Calculated lattice parameter a, formation energy and density of crystals of space group Pmn2_1 that contain tellurium

For 7 crystals of space group Pmn2_1 that contain tellurium, the lattice parameter a, formation energy and density were calculated with PET-OMat-S+D3(BJ), using UPET 0.3.1, and the results are collected in the following table.

```
crystal,a (Å),formation energy (eV/atom),density (g/cm³)
WMoTeSe3,3.333,-0.50,8.46
MgCdTe2,4.586,-0.58,4.81
W2TeSe3,3.333,-0.42,9.53
WMoTe2Se2,3.341,-0.34,8.35
MgMnTe2,4.505,-0.43,4.37
TaIrTe4,3.793,-0.35,9.70
MgZnTe2,4.392,-0.58,4.68
```

The 3 crystals that contain magnesium have a mean lattice parameter a of 4.494 Å, whereas the mean for the others is 3.450 Å. As a rule, though not without exceptions, the density is lower for those crystals whose lattice parameter a is larger. The trend does not hold for TaIrTe4 and WMoTeSe3: although TaIrTe4 has the larger lattice parameter a of the two (3.793 Å against 3.333 Å), its density of 9.70 g/cm³ is higher than the 8.46 g/cm³ of WMoTeSe3.